### A look at lattice parameter c and formation energy across crystals of the NiAs type that contain tellurium

Below you'll find the lattice parameter c and formation energy of 8 crystals of the NiAs type that contain tellurium. Everything was calculated in SevenNet 0.13.0 at the SevenNet-0 level.

```
crystal   c (Å)  formation energy (eV/atom)
FeTe     5.0617                       -0.02
NiTe     5.2692                       -0.20
CoTe     5.2812                       -0.10
PtTe     5.6638                       -0.26
MgTe     7.0273                       -0.81
GeTe     7.1468                       -0.07
TiTe     7.2521                       -0.67
ZrTe     7.9365                       -0.83
```

The range of formation energy runs from -0.83 eV/atom for ZrTe up to -0.02 eV/atom for FeTe. Lattice parameter c and formation energy mostly pull in opposite directions in this table. One exception is GeTe against NiTe: GeTe has the larger lattice parameter c (7.1468 Å versus 5.2692 Å), but its formation energy is higher, -0.07 eV/atom versus -0.20 eV/atom. The lattice parameter c of GeTe is 7.1468 Å, that of TiTe is 7.2521 Å, so hardly any difference. Their formation energy, though, is -0.07 eV/atom versus -0.67 eV/atom.